For 7 crystals of space group P2_12_12 that contain oxygen I calculated net spin moment per atom and band gap on the k-point mesh with r2SCAN. The runs were done in VASP 6.6.1, and the results are in the table. The structures had been relaxed with PBE+U beforehand. Zero stands for any gap under 0.1 eV. Unlike the other columns, mean atomic mass follows from the formula and was not calculated.

```
crystal	net moment per atom (μB)	gap on the k-point mesh (eV)	mean atomic mass (u)
NiGe2Pb2O7	0.17	1.81	61
Ba2NiGe2O7	0.17	1.93	49
La2Mn2SiO7	0.00	2.74	44
Rb2NiAs2O7	0.17	1.96	41
Na2CrGeO5	0.22	0.52	28
K2NiP2O7	0.00	2.31	26
K2VS2O7	0.25	1.83	25
```

As band gap on the k-point mesh goes up, net spin moment per atom mostly goes down: entries with a larger band gap on the k-point mesh usually show a smaller net spin moment per atom. K2VS2O7 and NiGe2Pb2O7 do not fit the tendency. The band gap on the k-point mesh of K2VS2O7 is larger (1.83 eV against 1.81 eV), while its net spin moment per atom is larger (0.25 μB against 0.17 μB). The band gap on the k-point mesh of La2Mn2SiO7 is the largest in the set (2.74 eV), and that of Na2CrGeO5 is the smallest (0.52 eV).